### Crystals that contain oxygen: calculated effective electron mass and transverse speed of sound

This table summarises the effective electron mass and transverse speed of sound of 13 crystals that contain oxygen. Each value comes from a PBE calculation run in VASP.

| crystal | electron mass (mₑ) | transverse speed of sound (km/s) |
|---|---|---|
| Si2N2O (Imm2) | 0.5 | 5.719 |
| KNaNbSbO6 (F-43m) | 0.3 | 4.750 |
| Sr2ZrTiO6 (Fm-3m) | 0.6 | 4.304 |
| Mg2ZrO4 (spinel) | 0.4 | 3.895 |
| Mg2ZrHfO6 (R3) | 2.3 | 3.530 |
| LuYV2O8 (I-4) | 2.5 | 3.192 |
| HfO2 (P2_1/c) | 1.5 | 3.146 |
| MgZnW2O8 (P2) | 1.7 | 2.740 |
| TiO2 (P3_221) | 1.2 | 2.558 |
| Zr2HfSnO8 (P-42m) | 0.9 | 2.452 |
| SnCO4 (Cc) | 0.6 | 2.434 |
| Cd4SiSnO8 (F-43m) | 0.2 | 2.350 |
| Cu3AgO2 (R-3m) | 1.1 | 1.234 |

Sorting by transverse speed of sound does not bring the effective electron mass into any recognisable order. For the 3 entries that contain hafnium, the mean effective electron mass comes to 1.6 mₑ. For all other entries it is 0.9 mₑ.

The effective electron mass ranges from 0.2 mₑ for Cd4SiSnO8 to 2.5 mₑ for LuYV2O8. For LuYV2O8, the transverse speed of sound is 3.192 km/s and the effective electron mass 2.5 mₑ. For HfO2, the figures are 3.146 km/s and 1.5 mₑ, so a similar transverse speed of sound comes with a clearly different effective electron mass.